Drude plasma energy and mean nearest-neighbour distance computed for crystals of space group P4/nmm

The following table gives calculated values of Drude plasma energy and mean nearest-neighbour distance for 7 crystals of space group P4/nmm. All calculations used PBE+D3(BJ) and were run in VASP.

```
crystal  Drude plasma energy (eV)  mean nearest-neighbour distance (Å)
InP                         2.899                               2.6822
InAs                        3.057                               2.8019
FeS                         3.127                               2.1578
InSb                        4.010                               3.0236
InBi                        4.024                               3.1348
CoS                         4.104                               2.1659
NiS                         4.887                               2.2024
```

Plotting the Drude plasma energy against the mean nearest-neighbour distance for these entries gives no recognizable trend. Although the mean nearest-neighbour distance of FeS (2.1578 Å) nearly equals that of CoS (2.1659 Å), the Drude plasma energy differs clearly, 3.127 eV for FeS and 4.104 eV for CoS. Reading down the mean nearest-neighbour distance column, the largest value is that of InBi, 3.1348 Å, and the smallest value is that of FeS, 2.1578 Å.